Crystals of three elements: volumes per atom

VASP 6.6.1 was used with PBE to calculate the volumes per atom of the 11 crystals of three elements tabulated below. Please note that the mean atomic mass is fixed by the formula alone and is not one of the calculated quantities.

| crystal | structure | mean atomic mass (u) | volume per atom (Å³) |
|---|---|---|---|
| KNbMo3 | P4mm | 84 | 22.5 |
| Cd3AgS4 | Pm-3m | 72 | 20.3 |
| SrPd2Ge2 | I4/mmm | 89 | 20.5 |
| In2SiH2 | P-1 | 52 | 17.2 |
| TaPtS3 | cubic perovskite | 94 | 21.4 |
| K2HfSe3 | P-3m1 | 82 | 24.1 |
| Na3AlO3 | P6mm | 21 | 19.1 |
| Zr2NbTe4 | C2/m | 112 | 26.4 |
| BeCd3Te4 | P-43m | 107 | 32.3 |
| TlRuS3 | cubic perovskite | 80 | 21.0 |
| TiClF | P4/nmm | 34 | 21.8 |

BeCd3Te4 has the largest volume per atom of all entries, at 32.3 Å³. At the other end is In2SiH2, with 17.2 Å³. Sorting the table by volume per atom shows that the mean atomic mass is mostly higher where the volume per atom is larger, though not in every case. K2HfSe3 and TaPtS3 go against this tendency. The volume per atom of K2HfSe3 is larger (24.1 Å³ compared with 21.4 Å³), but its mean atomic mass, at 82 u, is lower than the 94 u of TaPtS3. TaPtS3 and TiClF have nearly the same volume per atom (21.4 Å³ and 21.8 Å³) but clearly different values of mean atomic mass (94 u and 34 u).